For 15 crystals of space group P-6m2, transverse speed of sound and Young's modulus were calculated with r2SCAN in the unnamed code, and the table gives the results.

| crystal | transverse speed of sound (km/s) | Young's modulus (GPa) |
|---|---|---|
| WMo2C3 | 4.93 | 648 |
| TaNbN2 | 4.59 | 593 |
| Zr2TiNbN4 | 4.56 | 378 |
| VW2N3 | 4.05 | 545 |
| SiGe | 4.00 | 151 |
| TaMoN2 | 4.00 | 492 |
| Ta4NbP5 | 3.54 | 318 |
| TaNbC2 | 3.31 | 310 |
| Ga2InCuO4 | 3.30 | 192 |
| Mo2SbAs | 3.28 | 246 |
| WP2 | 3.27 | 223 |
| SrMgSi | 3.04 | 63 |
| BaAlGe | 2.86 | 89 |
| LuGaIn2O6 | 2.84 | 160 |
| K2ZnCdSb2 | 2.07 | 44 |

WMo2C3 has the highest Young's modulus in the table, 648 GPa. The lowest belongs to K2ZnCdSb2, with 44 GPa. A higher Young's modulus tends to go with a higher transverse speed of sound, though not without exceptions.

Mo2SbAs and SiGe go against this tendency. The Young's modulus of Mo2SbAs is 246 GPa and that of SiGe is 151 GPa, but the transverse speed of sound of Mo2SbAs, 3.28 km/s, is lower than that of SiGe, 4.00 km/s. Split by whether they contain nitrogen, the crystals give mean Young's moduli of 502 GPa for the 4 that do and 222 GPa for the others.